**Change in volume per atom and distance to the site's neighbours of point defects in crystals that contain selenium**

Each row holds one of 10 point defects in crystals that contain selenium, with its change in volume per atom and distance to the site's neighbours as calculated by PBE+D3(BJ) in VASP.

| crystal | crystal structure | defect | change in volume (%) | mean distance to neighbours (Å) |
|---|---|---|---|---|
| Mo4Se3S5 | Cm | 25% Sc | 4.2 | 2.5564 |
| ZrSnSe2S2 | P2/m | 25% P | −3.4 | 2.6075 |
| GaInSe2 | P3m1 | 8.33% Sn | 1.1 | 2.7407 |
| MoSeS | P-3m1 | Sb-doped, cell of 24 atoms | 0.7 | 2.7607 |
| Al4TeSe2S | P3m1 | Bi-doped, cell of 32 atoms | 1.8 | 2.7623 |
| In4Se3S | C2/m | 6.25% Pb | 1.3 | 2.8371 |
| Sn4Se5S3 | Cm | 25% Bi | 1.9 | 2.8373 |
| WMoSe2S2 | P3m1 | Bi-doped, +1.5% biaxial strain in the (0001) plane, cell of 24 atoms | 2.6 | 2.8675 |
| Sn3Se2S4 | P-3m1 | 25% I | 2.5 | 3.0914 |
| BiSb3Te4Se2 | R3m | I-doped, cell of 30 atoms | 0.9 | 3.1944 |

Knowing the distance to the site's neighbours of a crystal here tells little about its change in volume per atom. The distance to the site's neighbours ranges from 2.5564 Å for Mo4Se3S5 with 25% Sc to 3.1944 Å for I-doped BiSb3Te4Se2.